The table contains 9 crystals of three elements together with their Poisson's ratio, longitudinal speed of sound, bulk modulus and transverse speed of sound, which were calculated with PET-OMat-S in UPET.

| crystal | Poisson's ratio | longitudinal speed of sound (km/s) | bulk modulus (GPa) | transverse speed of sound (km/s) |
|---|---|---|---|---|
| Nb3Te5Se (Cm) | 0.223 | 4.00 | 60.83 | 2.39 |
| Al4SeS3 (Pm) | 0.261 | 4.78 | 31.09 | 2.72 |
| LiYS2 (R-3m) | 0.261 | 5.10 | 48.12 | 2.90 |
| ZrV3Si4 (Pm) | 0.272 | 7.28 | 158.57 | 4.08 |
| VWO5 (Pmma) | 0.290 | 7.48 | 215.83 | 4.07 |
| ThRu2Ge2 (I4/mmm) | 0.304 | 4.88 | 154.72 | 2.59 |
| NiRuSi2 (P2_1) | 0.309 | 6.77 | 211.33 | 3.56 |
| WMoC (R3m) | 0.328 | 5.75 | 281.43 | 2.90 |
| HfVO4 (Cm) | 0.333 | 5.86 | 136.51 | 2.93 |

- When the crystals were compared, those with a higher bulk modulus mostly also had a higher longitudinal speed of sound.
- The trend was broken by WMoC and ZrV3Si4: although the bulk modulus of WMoC (281.43 GPa) was higher than that of ZrV3Si4 (158.57 GPa), its longitudinal speed of sound (5.75 km/s) was lower than that of ZrV3Si4 (7.28 km/s).
- The bulk modulus ranged from 31.09 GPa for Al4SeS3 to 281.43 GPa for WMoC.